**Calculated change in volume per atom, distance to the site's neighbours and maximum gap near the Fermi level of point defects in crystals that contain scandium**

The change in volume per atom, distance to the site's neighbours and maximum gap near the Fermi level of 12 point defects in crystals that contain scandium were calculated with r2SCAN by means of VASP. The values are reported in the table below.

```
crystal     crystal structure                      defect  change in volume (%)  mean distance to neighbours (Å)  max. gap near the Fermi level (eV)
Sc2AlIn3N6               P3m1  Ti-doped, cell of 36 atoms                  -1.0                            2.169                               1.152
ScInN2                   P2/m                    8.33% Se                   6.3                            2.546                               1.592
ScPO4                I4_1/amd  As-doped, cell of 36 atoms                   1.9                            1.679                               5.011
ScN                 rock salt   O-doped, cell of 32 atoms                  -0.4                            2.289                               0.448
YSc2In3N6                  Cm                     16.7% O                   2.0                            2.423                               1.067
ScVO4                  I4_1/a  Pb-doped, cell of 24 atoms                   4.9                            2.060                               2.352
ScAl2GaO6                  R3  Zn-doped, cell of 40 atoms                   1.6                            2.087                               5.021
Y3Sc2InN6                P2/m  Mg-doped, cell of 24 atoms                  -0.1                            2.404                               1.234
Y2Sc3N5                  Immm  Si-doped, cell of 30 atoms                   4.4                            2.551                               0.206
ScAl2InO6               P-3m1  Cl-doped, cell of 40 atoms                   4.2                            2.234                               3.141
ScGa2InO6                  R3  Ge-doped, cell of 40 atoms                  -0.2                            1.998                               3.018
Sc4InN5                  I4/m  Al-doped, cell of 40 atoms                  -1.7                            2.176                               1.188
```

The values of the distance to the site's neighbours extend from 1.679 Å, obtained for As-doped ScPO4, up to 2.551 Å, obtained for Si-doped Y2Sc3N5. A tendency is seen for the maximum gap near the Fermi level to decrease as the distance to the site's neighbours increases: crystals with a larger distance to the site's neighbours mostly show a smaller maximum gap near the Fermi level. Comparison of ScInN2 with 8.33% Se with Ti-doped Sc2AlIn3N6 shows a departure from this pattern. The distance to the site's neighbours of ScInN2 with 8.33% Se is larger (2.546 Å compared with 2.169 Å), whereas its maximum gap near the Fermi level is larger (1.592 eV compared with 1.152 eV). A further exception is provided by Zn-doped ScAl2GaO6 and Ge-doped ScGa2InO6. The larger distance to the site's neighbours is found for Zn-doped ScAl2GaO6 (2.087 Å against 1.998 Å), yet its maximum gap near the Fermi level of 5.021 eV is larger than the 3.018 eV obtained for Ge-doped ScGa2InO6.